The table collects PBE results from CP2K 2026.2 for the outward shift of the neighbours, maximum shift of a host atom, defect formation energy and gap between filled and empty levels of 8 oxygen vacancies.

| crystal | crystal structure | defect | mean outward shift of neighbours (Å) | max. shift of a host atom (Å) | defect formation energy (eV) | gap between filled and empty levels (eV) |
|---|---|---|---|---|---|---|
| BaZrO3 | Cmmm | O vacancy (site 1 of 2), +1.2% biaxial strain in the (110) plane, cell of 29 atoms | 0.040 | 0.059 | 6.5 | 0.02 |
| MgZn5O6 | P3m1 | O vacancy (site 6 of 6), cell of 35 atoms | -0.053 | 0.288 | 5.1 | 0.56 |
| TiO2 | Pbcn | O vacancy, cell of 23 atoms | 0.120 | 0.311 | 5.2 | 0.17 |
| SiGeO4 | Pc | O vacancy (site 1 of 4), cell of 23 atoms | -0.224 | 0.948 | 2.6 | 3.99 |
| TaAsO5 | Pnma | O vacancy (site 1 of 4), cell of 27 atoms | -0.309 | 0.326 | 1.8 | 2.20 |
| ZrTi2GeO8 | Pm | O vacancy (site 4 of 8), cell of 23 atoms | 0.101 | 1.319 | 3.0 | 2.15 |
| HfSiSn2O8 | Cmm2 | O vacancy (site 4 of 4), cell of 23 atoms | 0.324 | 0.618 | 3.5 | 1.45 |
| LaTaO4 | Cmc2_1 | O vacancy (site 2 of 4), cell of 23 atoms | -0.021 | 0.308 | 6.4 | 0.57 |

A larger gap between filled and empty levels largely goes together with a lower defect formation energy, though not for every pair of crystals. The tendency does not hold for the O vacancy in SiGeO4 and the O vacancy in TaAsO5. With a gap between filled and empty levels of 3.99 eV, the O vacancy in SiGeO4 exceeds the O vacancy in TaAsO5 (2.20 eV) in this respect, but its defect formation energy of 2.6 eV is higher than that of the O vacancy in TaAsO5, which is 1.8 eV. We treat the defects as neutral and take the pure elements as the reservoirs for exchanged atoms.